We calculated the band gap and mean nearest-neighbour distance of 6 crystals that contain silver with ωB97X in VASP and give the results in the table. The mean atomic mass is not a calculated result. It follows directly from the formula.

```
crystal     structure  mean atomic mass (u)  band gap (eV)  mean nearest-neighbour distance (Å)
AlAgSe2         P-4m2                  73.2          6.290                                 2.48
AlAgS2          P-4m2                  49.7          7.562                                 2.35
ZnAg2SnS4       I-42m                  66.0          6.023                                 2.43
InAgO2           R-3m                  63.7          6.489                                 2.12
ZnCuAgSnS4        I-4                  60.5          5.871                                 2.40
AlAgTe2         P-4m2                  97.5          5.638                                 2.69
```

Sorting by mean nearest-neighbour distance roughly sorts by mean atomic mass as well, in the same direction. Compare AlAgS2 and InAgO2: the mean nearest-neighbour distance is 2.35 Å for AlAgS2 and 2.12 Å for InAgO2, while the mean atomic mass is 49.7 u and 63.7 u. So here the larger mean nearest-neighbour distance goes with the lower mean atomic mass.